**Densities of states at the Fermi level for crystals of four elements**

Using GPAW with PBE, we calculated the densities of states at the Fermi level of 8 crystals of four elements, and the results are collected in the table. Structures used here were relaxed beforehand with PBEsol. Values of mean atomic mass follow from the formula alone.

```
crystal      structure  DOS at the Fermi level (states/eV per atom)  mean atomic mass (u)
TlBAsP             R3m                                        0.145                 80.27
Ta2CuHgO6          R32                                        0.159                 72.20
Ca2TiTaO6        Fm-3m                                        0.207                 40.50
CoPtSi2Ge2        R-3m                                        0.234                 75.91
BBiAsP             R3m                                        0.349                 81.42
Cs2HgBiF6        Fm-3m                                        0.355                 78.94
Sr2Mn2ZnBi3       I4mm                                        0.647                122.18
Li2TaOsSe6          R3                                        0.715                 85.89
```

Crystals with a higher mean atomic mass mostly have a higher density of states at the Fermi level as well, though not without exceptions. Consider TlBAsP and Ca2TiTaO6. Although the mean atomic mass of TlBAsP is higher (80.27 u against 40.50 u), its density of states at the Fermi level is lower: 0.145 states/eV per atom against 0.207 states/eV per atom. Li2TaOsSe6 has the highest density of states at the Fermi level in the table, at 0.715 states/eV per atom, and TlBAsP the lowest, at 0.145 states/eV per atom.

Calculations like these say nothing about whether all the crystals can be made. Some of them exist only on paper.